Values of minimum direct gaps for 16 crystals that contain titanium. They were calculated in VASP with HSE06. Relaxation of the structures was done earlier, with PBE. Unlike the other columns, the mean atomic mass is derived from the formula.

| crystal | minimum direct gap (eV) | mean atomic mass (u) |
|---|---|---|
| TiGe (zinc blende) | 0.744 | 60 |
| NaLi2TiCuSe4 (P-42m) | 2.960 | 52 |
| LaTiBiO6 (P312) | 3.079 | 55 |
| BaSrTi2O6 (Fm-3m) | 3.121 | 42 |
| SrTiO3 (P6_3/mmc) | 3.221 | 37 |
| TiSi3O8 (Immm) | 3.594 | 22 |
| BaTiO3 (C222_1) | 3.625 | 47 |
| Sr2TiO4 (I4/mmm) | 3.627 | 41 |
| ZrTiPb2O6 (Pmm2) | 3.696 | 65 |
| ZrTi2Pb3O9 (P4mm) | 3.935 | 64 |
| TiO2 (Pbcn) | 4.083 | 27 |
| ZrTiO4 (P2_12_12) | 4.167 | 34 |
| Ba2ZrTiO6 (Pmm2) | 4.260 | 51 |
| ZrTi2GeO8 (P2) | 4.269 | 32 |
| TiO2 (Pnma) | 4.692 | 27 |
| Hf3TiO8 (P-43m) | 5.104 | 59 |

Hf3TiO8 has the largest minimum direct gap in the table, 5.104 eV. TiGe has the smallest minimum direct gap, 0.744 eV. Sorting by mean atomic mass does not put the minimum direct gap in any clear order.